## Calculated surface energy, electron affinity and band gap for films with (110) faces that contain nitrogen

For 6 films with (110) faces that contain nitrogen, the surface energy, electron affinity and band gap were computed at the r2SCAN+rVV10 level in the unnamed code and are listed here.

| crystal | crystal structure | film | surface energy (J/m²) | electron affinity (eV) | band gap (eV) |
|---|---|---|---|---|---|
| ScInN2(110) | P4/mmm | 11.4 Å | 1.3 | 3.516 | 0.4 |
| AlN(110) | zinc blende | 9.3 Å | 2.7 | 2.759 | 3.1 |
| Si2N2O(110) | Cmc2_1 | 9.4 Å | 2.2 | 2.705 | 4.2 |
| YScInN3(110) | I4mm | 9.4 Å | 1.2 | 2.594 | 1.2 |
| NaGe2N3(110) | Cmc2_1 | 15.1 Å | 1.4 | 2.243 | 2.6 |
| ScN(110) | zinc blende | 10.3 Å | 1.9 | 1.956 | 1.8 |

The electron affinity was largest for ScInN2(110) (3.516 eV) and smallest for ScN(110) (1.956 eV). The band gap did not follow the electron affinity in any clear way here.